The table below lists the gap between filled and empty levels and distance to the site's neighbours of 16 point defects in crystals that contain oxygen, all calculated with r2SCAN+D3(BJ) in the unnamed code.

| crystal | crystal structure | defect | gap between filled and empty levels (eV) | mean distance to neighbours (Å) |
|---|---|---|---|---|
| LaAlO3 | R-3c | Ga-doped, cell of 40 atoms | 4.484 | 1.95 |
| ScNbO4 | P2/c | La-doped, cell of 24 atoms | 3.946 | 2.38 |
| SrZrTeO6 | P312 | Ti-doped, cell of 54 atoms | 3.300 | 1.98 |
| BaO | NiAs type | Ca-doped, cell of 36 atoms | 2.927 | 2.53 |
| HfTiO4 | I-4m2 | Pd-doped, cell of 30 atoms | 1.742 | 2.01 |
| CdSnO3 | Pnma | 4.17% Se | 0.965 | 2.45 |
| InCuO2 | R-3m | 6.25% S | 0.705 | 1.98 |
| Sr2LaRuO6 | R-3 | Sc-doped, cell of 40 atoms | 0.689 | 2.13 |
| MgSnO2 | Cm | N-doped, cell of 32 atoms | 0.341 | 2.16 |
| Ta2O5 | Cmmm | Ge-doped, cell of 28 atoms | 0.000 | 1.90 |
| SrTiO3 | I4/mcm | N-doped, cell of 40 atoms | 0.000 | 1.95 |
| Bi2O3 | P31c | 12.5% Cd | 0.000 | 2.29 |
| LiTaO3 | R3c | 12.5% Te | 0.000 | 2.03 |
| CaTiO3 | Pnma | Ta-doped, cell of 40 atoms | 0.000 | 1.97 |
| SrMoO4 | I4_1/a | K-doped, cell of 48 atoms | 0.000 | 2.68 |
| K2TaSbO6 | Fm-3m | F-doped, cell of 40 atoms | 0.000 | 2.12 |

Ga-doped LaAlO3 and InCuO2 with 6.25% S have nearly the same distance to the site's neighbours, 1.95 Å and 1.98 Å, yet their gaps between filled and empty levels differ clearly: 4.484 eV against 0.705 eV. No clear link between distance to the site's neighbours and gap between filled and empty levels emerges from these rows.